## Table of mean nearest-neighbour distance, density of states near the Fermi level and density for crystals of space group P3m1 that contain selenium

This table gives mean nearest-neighbour distance, density of states near the Fermi level and density for 9 crystals of space group P3m1 that contain selenium. They were computed in VASP at the PBEsol level. No calculation is needed for the mean atomic mass, which follows from the formula.

```
crystal,mean atomic mass (u),mean nearest-neighbour distance (Å),DOS within 0.2 eV of the Fermi level (states/eV per atom),density (g/cm³)
Mn4SeS3,49.4,2.4110,0.5,3.7
MnCrSeS,54.5,2.4778,0.5,5.7
CuSbSe2,85.8,2.4685,0.5,5.7
AlAuSe2,95.5,2.4372,0.3,6.4
FeGe2Te2Se,89.2,2.7533,0.9,6.7
HgSn2Te2Se,128.7,3.0057,0.4,7.6
PdTeSe,104.3,2.5982,0.4,8.1
HgSnPbSe3,127.2,2.9283,0.2,8.2
PtTeSe,133.9,2.5994,0.3,10.2
```

At 3.0057 Å, the mean nearest-neighbour distance of HgSn2Te2Se is the largest in the table. The smallest is that of Mn4SeS3, at 2.4110 Å. Crystals with a higher density mostly have a larger mean nearest-neighbour distance as well. PtTeSe and HgSn2Te2Se go against this tendency. The density of PtTeSe is higher (10.2 g/cm³ against 7.6 g/cm³), yet its mean nearest-neighbour distance is smaller: 2.5994 Å against 3.0057 Å.